Below are r2SCAN+D3(BJ) results for 11 crystals that contain barium. The calculations were run in the unnamed plane-wave code and give the minimum optical phonon frequency, mean nearest-neighbour distance and electronic permittivity of each crystal.

```
crystal             min. optical phonon at Γ (cm⁻¹)  mean nearest-neighbour distance (Å)  electronic relative permittivity
BaClF (P4/nmm)                                 82.7                                2.829                              2.84
BaNaAgSnSe4 (C2)                               30.7                                2.701                              5.99
BaYSe2F (P4/mmm)                               46.2                                2.685                              5.06
Ba2LaSbO6 (Fm-3m)                            −113.1                                2.235                              4.00
Ba2SnO4 (I4/mmm)                               93.0                                2.228                              3.99
Ba2YSbO6 (Fm-3m)                               20.8                                2.207                              3.95
Ba2LaNbO6 (C2/m)                               65.4                                2.175                              4.50
Ba2LaTaO6 (C2/m)                               64.7                                2.174                              4.32
Ba2SiO4 (I4/mmm)                             −240.9                                2.065                              3.97
BaTiF6 (R-3m)                                 −44.7                                1.982                              2.55
BaCu2O2 (I4_1/amd)                             48.5                                1.981                              5.60
```

Electronic permittivity and minimum optical phonon frequency show no clear relation in this table. In electronic permittivity, Ba2YSbO6 and Ba2SiO4 are almost the same, with 3.95 and 3.97. In minimum optical phonon frequency, they differ markedly, with 20.8 cm⁻¹ and −240.9 cm⁻¹. Splitting the table helps here. The 3 crystals that contain fluorine average 3.48 in electronic permittivity, and the rest average 4.54. The phonon frequencies below follow the usual convention. Imaginary frequencies are written with a negative sign. Any such frequency indicates that the structure is unstable in this form.